Net spin moment per atom and density of states near the Fermi level of films with (110) faces

Each row gives one of 11 films with (110) faces. The columns hold the net spin moment per atom and density of states near the Fermi level, as calculated with PBE in Quantum ESPRESSO.

```json
[
  {"crystal": "FeCo3(110)", "crystal structure": "P4/mmm", "film": "7.1 Å", "net moment per atom (μB)": 2.0, "DOS within 0.2 eV of the Fermi level (states/eV per atom)": 1.231},
  {"crystal": "MnFeNi2(110)", "crystal structure": "P4mm", "film": "5.2 Å", "net moment per atom (μB)": 2.0, "DOS within 0.2 eV of the Fermi level (states/eV per atom)": 1.085},
  {"crystal": "Fe2RhRu(110)", "crystal structure": "–", "film": "8 Å, Rh at the surface", "net moment per atom (μB)": 1.9, "DOS within 0.2 eV of the Fermi level (states/eV per atom)": 1.433},
  {"crystal": "MnCoPd2(110)", "crystal structure": "Pmmm", "film": "8.9 Å", "net moment per atom (μB)": 1.6, "DOS within 0.2 eV of the Fermi level (states/eV per atom)": 0.995},
  {"crystal": "FeNi2(110)", "crystal structure": "I4/mmm", "film": "7.1 Å", "net moment per atom (μB)": 1.4, "DOS within 0.2 eV of the Fermi level (states/eV per atom)": 1.093},
  {"crystal": "MnGaCo2(110)", "crystal structure": "Heusler", "film": "8.1 Å", "net moment per atom (μB)": 1.2, "DOS within 0.2 eV of the Fermi level (states/eV per atom)": 0.973},
  {"crystal": "FeRu2Si(110)", "crystal structure": "Heusler", "film": "4.2 Å", "net moment per atom (μB)": 0.9, "DOS within 0.2 eV of the Fermi level (states/eV per atom)": 1.299},
  {"crystal": "MnZn2Cu(110)", "crystal structure": "P4/mmm", "film": "5.8 Å", "net moment per atom (μB)": 0.8, "DOS within 0.2 eV of the Fermi level (states/eV per atom)": 0.634},
  {"crystal": "Ni2Pd7(110)", "crystal structure": "–", "film": "12 Å, Ni at the surface", "net moment per atom (μB)": 0.5, "DOS within 0.2 eV of the Fermi level (states/eV per atom)": 1.652},
  {"crystal": "Ti2CrN3(110)", "crystal structure": "–", "film": "9 Å, Cr at the surface", "net moment per atom (μB)": 0.2, "DOS within 0.2 eV of the Fermi level (states/eV per atom)": 0.540},
  {"crystal": "NiCu(110)", "crystal structure": "C2/m", "film": "9.6 Å", "net moment per atom (μB)": 0.2, "DOS within 0.2 eV of the Fermi level (states/eV per atom)": 1.238}
]
```

The net spin moment per atom and the density of states near the Fermi level show no clear relation in this table. The 4 crystals that contain manganese have a mean density of states near the Fermi level of 0.922 states/eV per atom. The others have a mean of 1.212 states/eV per atom.